Crystals of space group Pm: density, volume per atom and formation energy

The following table contains calculated values of density, volume per atom and formation energy for 9 crystals of space group Pm. The calculations were carried out in VASP 6.6.1 with PBEsol. The mean atomic mass is not calculated in the same way as the other columns. It is obtained from the formula alone.

| crystal | density (g/cm³) | volume per atom (Å³) | mean atomic mass (u) | formation energy (eV/atom) |
|---|---|---|---|---|
| Y3Sc6GaN10 | 5.134 | 12.07 | 37.3 | −1.756 |
| In4Ag3Bi | 9.051 | 22.75 | 124.0 | 0.013 |
| LaBrCl2 | 4.434 | 27.12 | 72.4 | −2.397 |
| Ga3InSbAs2P | 5.251 | 24.77 | 78.3 | −0.189 |
| AgAu | 15.089 | 16.77 | 152.4 | −0.045 |
| Co2Ag2SiGe3 | 8.121 | 14.81 | 72.4 | −0.104 |
| ZrMoO5 | 4.683 | 13.54 | 38.2 | −2.556 |
| ZnAl2SiN4 | 4.054 | 10.42 | 25.4 | −1.156 |
| Ni3PtSi4 | 7.955 | 12.62 | 60.4 | −0.625 |

As a rule, crystals with a higher density are seen to have a higher formation energy as well, although there are exceptions. The trend does not hold everywhere. Compared with ZnAl2SiN4, ZrMoO5 has a higher density (4.683 g/cm³ against 4.054 g/cm³), but its formation energy is lower (−2.556 eV/atom against −1.156 eV/atom).